## Overview of the density of states near the Fermi level and work function of films that contain silicon

For 6 films that contain silicon, I calculated the density of states near the Fermi level and work function with vdW-DF-C09 as implemented in SIESTA. The results are collected in the following table. The crystal structures had been relaxed with r2SCAN before these calculations.

<table>
<tr><th>crystal</th><th>crystal structure</th><th>film</th><th>DOS within 0.2 eV of the Fermi level (states/eV per atom)</th><th>work function (eV)</th></tr>
<tr><td>NbSi2(0001)</td><td>P6_422</td><td>4.4 Å</td><td>0.601</td><td>4.277</td></tr>
<tr><td>IrSi2(111)</td><td>fluorite</td><td>9.8 Å</td><td>0.600</td><td>5.134</td></tr>
<tr><td>TiSi(100)</td><td>Pnma</td><td>9.7 Å</td><td>0.558</td><td>2.798</td></tr>
<tr><td>ZrTiSi4(001)</td><td>P2/c</td><td>6.4 Å</td><td>0.490</td><td>4.088</td></tr>
<tr><td>Si2GeSnC2(010)</td><td>Cm</td><td>5.1 Å</td><td>0.401</td><td>4.943</td></tr>
<tr><td>CoNi2Si6(100)</td><td>Immm</td><td>7.6 Å</td><td>0.279</td><td>4.909</td></tr>
</table>

The densities of states near the Fermi level show no clear dependence on the work functions in this table. I obtain the largest work function for IrSi2(111), with 5.134 eV, and the smallest for TiSi(100), with 2.798 eV.